Calculated values (PBEsol, VASP) of the minimum direct gap, electron affinity and mean nearest-neighbour distance for 12 films that contain gallium follow.

```json
[
  {"crystal": "AlGa2N3(10-10)", "crystal structure": "–", "film": "8 Å, Al at the surface", "minimum direct gap (eV)": 1.890, "electron affinity (eV)": 3.677, "mean nearest-neighbour distance (Å)": 1.851},
  {"crystal": "LaGaO3(001)", "crystal structure": "Pnma", "film": "8.3 Å", "minimum direct gap (eV)": 2.700, "electron affinity (eV)": 3.357, "mean nearest-neighbour distance (Å)": 2.023},
  {"crystal": "GaIn2As2N(100)", "crystal structure": "Imm2", "film": "7.7 Å", "minimum direct gap (eV)": 0.789, "electron affinity (eV)": 4.167, "mean nearest-neighbour distance (Å)": 2.175},
  {"crystal": "Al3GaP4(010)", "crystal structure": "Cm", "film": "5.8 Å", "minimum direct gap (eV)": 1.196, "electron affinity (eV)": 4.590, "mean nearest-neighbour distance (Å)": 2.330},
  {"crystal": "AlGa2As2P(010)", "crystal structure": "Imm2", "film": "5.9 Å", "minimum direct gap (eV)": 0.628, "electron affinity (eV)": 5.125, "mean nearest-neighbour distance (Å)": 2.394},
  {"crystal": "Al2Ga2SbAsP2(010)", "crystal structure": "Cm", "film": "10.0 Å", "minimum direct gap (eV)": 0.929, "electron affinity (eV)": 4.500, "mean nearest-neighbour distance (Å)": 2.394},
  {"crystal": "Ga5SbAs4(010)", "crystal structure": "Cm", "film": "8.2 Å", "minimum direct gap (eV)": 1.023, "electron affinity (eV)": 4.037, "mean nearest-neighbour distance (Å)": 2.457},
  {"crystal": "GaIn4As2P3(11-20)", "crystal structure": "R3m", "film": "4.2 Å", "minimum direct gap (eV)": 1.831, "electron affinity (eV)": 3.675, "mean nearest-neighbour distance (Å)": 2.463},
  {"crystal": "Al4GaSb2As3(11-20)", "crystal structure": "R3m", "film": "8.3 Å", "minimum direct gap (eV)": 1.129, "electron affinity (eV)": 4.265, "mean nearest-neighbour distance (Å)": 2.507},
  {"crystal": "Al2GaSb2As(010)", "crystal structure": "Imm2", "film": "12.7 Å", "minimum direct gap (eV)": 0.661, "electron affinity (eV)": 4.345, "mean nearest-neighbour distance (Å)": 2.530},
  {"crystal": "Al2GaInSb4(010)", "crystal structure": "Cm", "film": "4.4 Å", "minimum direct gap (eV)": 1.339, "electron affinity (eV)": 3.809, "mean nearest-neighbour distance (Å)": 2.642},
  {"crystal": "GaIn2Sb3(100)", "crystal structure": "I-4m2", "film": "9.0 Å", "minimum direct gap (eV)": 0.470, "electron affinity (eV)": 4.052, "mean nearest-neighbour distance (Å)": 2.736}
]
```

Minimum direct gap ranges from 0.470 eV for GaIn2Sb3(100) to 2.700 eV for LaGaO3(001). On the whole, as electron affinity rises, minimum direct gap falls, with some departures. Al3GaP4(010) goes against this: its electron affinity is larger than that of GaIn2Sb3(100) (4.590 eV against 4.052 eV), yet its minimum direct gap is larger (1.196 eV against 0.470 eV). The 6 crystals that contain antimony have a mean minimum direct gap of 0.925 eV, the others one of 1.506 eV.